Comparison of crystals of space group P4/mmm that contain cobalt by Fermi velocity and net spin moment per atom

Runs with PBE in Quantum ESPRESSO give the Fermi velocity and net spin moment per atom of 14 crystals of space group P4/mmm that contain cobalt shown below.

| crystal | mean Fermi velocity (×10⁵ m/s) | net moment per atom (μB) |
|---|---|---|
| TaNbCo2 | 2.806 | 0.866 |
| Co2IrMo | 2.856 | 0.196 |
| CdCoO2 | 1.061 | 0.751 |
| CoCuHg2 | 2.806 | 0.345 |
| Co2NiAg | 2.347 | 1.044 |
| CoMo3 | 3.492 | 0.499 |
| Al2CoCu | 5.254 | 0.114 |
| LiCoO2 | 2.961 | 0.606 |
| CoCu3 | 3.053 | 0.381 |
| Zn2CoAu | 4.413 | 0.046 |
| Co2NiIr | 2.574 | 1.095 |
| CaCoO2 | 2.961 | 0.513 |
| CoNi2Pd | 3.069 | 0.852 |
| Al2CoAg | 6.811 | 0.135 |

At the top in net spin moment per atom stands Co2NiIr with 1.095 μB, at the bottom Zn2CoAu with 0.046 μB. A higher Fermi velocity mostly comes with a smaller net spin moment per atom. Not every pair follows the rule. The Fermi velocity of CoNi2Pd is higher than that of CoCuHg2, 3.069 ×10⁵ m/s against 2.806 ×10⁵ m/s, yet its net spin moment per atom, 0.852 μB, is larger than that of CoCuHg2, 0.345 μB. Of the crystals listed, 3 contain nickel. Their mean net spin moment per atom is 0.997 μB, that of the others 0.405 μB. Compare CoCu3 and CoNi2Pd. Their Fermi velocities nearly match at 3.053 ×10⁵ m/s and 3.069 ×10⁵ m/s, while their net spin moments per atom stand clearly apart at 0.381 μB and 0.852 μB.